## Computed elastic constant C13 and Grüneisen parameter for crystals that contain selenium

The elastic constant C13 and Grüneisen parameter of the 14 crystals that contain selenium in the following table are calculated values, obtained with PET-OMAD-S as implemented in UPET.

```
crystal,C13 (GPa),Grüneisen parameter at 300 K
AlCuSe2 (I-42d),60,0.799
Cu2HgSiSe4 (I-42m),58,0.773
Cd3TeSe2 (P-3m1),50,2.370
TlCuSe2 (I-42d),49,0.906
ZnHgSe2 (P-4m2),48,0.588
SnPb2Se3 (P-3m1),40,2.208
Cd2TeSe (I-42d),40,0.465
MgZnSe2 (R3m),35,0.628
GeSnSeS (R3m),33,1.529
MgBeSe2 (P3m1),31,0.712
Al2CdSe4 (I-4),30,0.578
NaScSe2 (R-3m),25,1.369
In2HgSe4 (I-4),23,0.517
BaSe3 (P-42_1m),21,1.660
```

Among the entries, Cd3TeSe2 has the largest Grüneisen parameter at 2.370, while Cd2TeSe has the smallest, at 0.465. No consistent pattern links the Grüneisen parameter to the elastic constant C13 among the crystals listed. ZnHgSe2 and Al2CdSe4 have nearly the same Grüneisen parameter, 0.588 and 0.578, but clearly different values of the elastic constant C13, 48 GPa and 30 GPa.